10 crystals of three elements are listed below with their band gap and Poisson's ratio. All values were calculated with PBE in Quantum ESPRESSO 7.5.

```
crystal                     band gap (eV)  Poisson's ratio
RbCaF3 (cubic perovskite)            6.41            0.266
LaOF (half-Heusler)                  4.89            0.324
ScTaO4 (I-4m2)                       2.81            0.351
MgZn3Se4 (Pmm2)                      1.44            0.310
Al2CdTe4 (spinel)                    0.58            0.326
CsHgCl3 (cubic perovskite)           0.00            0.342
TaNbN2 (P-6m2)                       0.00            0.216
ZnCdO2 (P-4m2)                       0.00            0.389
InBiN2 (R-3m)                        0.00            0.293
YIn3N4 (Pm-3m)                       0.00            0.241
```

Across these crystals, the band gap does not follow the Poisson's ratio in any clear way. Although LaOF and Al2CdTe4 are close in Poisson's ratio (0.324 and 0.326), the band gap of LaOF is 4.89 eV and that of Al2CdTe4 is 0.58 eV.